### Notes on crystals that contain nitrogen: density, mean nearest-neighbour distance and formation energy

The table lists 14 crystals that contain nitrogen with their density, mean nearest-neighbour distance and formation energy. All values were calculated with PET-OMat-S in UPET.

\begin{tabular}{lrrrr}
\hline
crystal & structure & density (g/cm³) & mean nearest-neighbour distance (Å) & formation energy (eV/atom) \\
\hline
VFeN2 & P-4m2 & 5.473 & 1.8707 & -0.55 \\
ScInN2 & Pmmn & 6.349 & 2.2644 & -0.82 \\
YSc4N5 & I4/mmm & 4.598 & 2.2323 & -1.89 \\
Sc5InN6 & R32 & 4.232 & 2.1581 & -1.53 \\
Mg3ZnN & Pm-3m & 3.216 & 2.3196 & -0.35 \\
YAlGa2N4 & C2/m & 5.810 & 2.0826 & -0.68 \\
Ca2LaTaN4 & I-4m2 & 6.508 & 2.2695 & -1.17 \\
Sc2InBN4 & P2/m & 4.249 & 1.7693 & -0.87 \\
GaInN2 & Cmmm & 7.689 & 2.1877 & 0.17 \\
Sc3Al3Ga5BN12 & P31m & 4.430 & 1.8880 & -0.97 \\
Ti2Nb3VN6 & Cm & 6.869 & 2.0962 & -1.23 \\
Zr2Si2GeSnN8 & Pm & 4.554 & 1.8627 & -0.73 \\
AlGaIn2N4 & Aem2 & 5.911 & 1.9809 & -0.44 \\
Y2ScGa2InN6 & Cm & 6.201 & 2.1820 & -0.82 \\
\hline
\end{tabular}

Among these crystals, the formation energy of GaInN2 is highest, namely 0.17 eV/atom. That of YSc4N5 is lowest, namely -1.89 eV/atom. For these crystals, the density and the formation energy appear to be unrelated. The 6 crystals that contain scandium have a mean formation energy of -1.15 eV/atom. For the others, the mean is -0.62 eV/atom.

Such calculations do not settle whether these crystals can all be made. Some have only been described on paper.